The volume per atom, formation energy and minimum direct gap of 11 crystals that contain silicon were calculated with PBE, using VASP, and are given in the table. The mean atomic mass is fixed by the formula and is not a result of the runs.

```
crystal            structure  volume per atom (Å³)  formation energy (eV/atom)  minimum direct gap (eV)  mean atomic mass (u)
LuAlSi2O7               C2/m                11.072                       -3.06                     4.88                    34
ZrHfSi2O8                I-4                 9.974                       -3.09                     4.45                    38
Mg2SiGeO6                 Cc                11.732                       -2.47                     3.60                    25
ZrHfSi2O8               P422                 9.858                       -3.03                     3.44                    38
SiPbO3      cubic perovskite                10.522                       -1.77                     3.28                    57
HfSi2Ge3N8                Pm                12.678                       -0.57                     2.28                    40
Ga2In2SiO8              C2/m                12.486                       -1.86                     1.57                    40
MgSiP2                 I-42d                21.157                       -0.44                     1.37                    29
Si9Ge                    R3m                20.719                        0.01                     1.34                    33
TiSi3O8                 P2/m                 8.687                       -2.68                     1.18                    22
SiSn3O8                 Pmmm                11.492                       -1.74                     0.83                    43
```

Formation energy is highest for Si9Ge (0.01 eV/atom) and lowest for ZrHfSi2O8 (I-4) (-3.09 eV/atom). Formation energy tends to be higher where volume per atom is larger. One exception: the volume per atom of LuAlSi2O7 is larger than that of TiSi3O8, 11.072 Å³ against 8.687 Å³, yet its formation energy, -3.06 eV/atom, is lower than -2.68 eV/atom. The 8 crystals that contain oxygen have a mean formation energy of -2.46 eV/atom, the rest -0.33 eV/atom. HfSi2Ge3N8 and Ga2In2SiO8 differ little in volume per atom, 12.678 Å³ against 12.486 Å³, yet clearly in formation energy, -0.57 eV/atom against -1.86 eV/atom.

Densities from PBE are usually slightly too low, because its volumes are slightly larger than measured.